Using SevenNet with SevenNet-l3i5, we calculated the formation energy and volume per atom of 9 crystals of space group Fm-3m, and the results are collected in the table.

```
crystal	formation energy (eV/atom)	volume per atom (Å³)
Sr2NbPbO6	-2.2387	15.8
ZrHfCd2O6	-2.1747	14.1
KLaHf2O6	-3.2098	14.1
InRePb2O6	-1.2496	14.0
Ca2ZrTiO6	-3.0670	13.0
Sr2ZnReO6	-2.1340	12.9
Sr2FeH6	-0.4975	11.5
Na2PtH6	-0.3427	11.0
InF3	-1.9615	9.6
```

In general, a higher formation energy goes with a smaller volume per atom in this table. Consider ZrHfCd2O6 and Ca2ZrTiO6. Although the formation energy of ZrHfCd2O6 is higher (-2.1747 eV/atom against -3.0670 eV/atom), its volume per atom is larger: 14.1 Å³ against 13.0 Å³. At -0.3427 eV/atom, the formation energy of Na2PtH6 is the highest listed. KLaHf2O6 sits at the other end with -3.2098 eV/atom. Crystals that contain oxygen, 6 in all, reach a mean formation energy of -2.3456 eV/atom. The remaining ones come to -0.9339 eV/atom.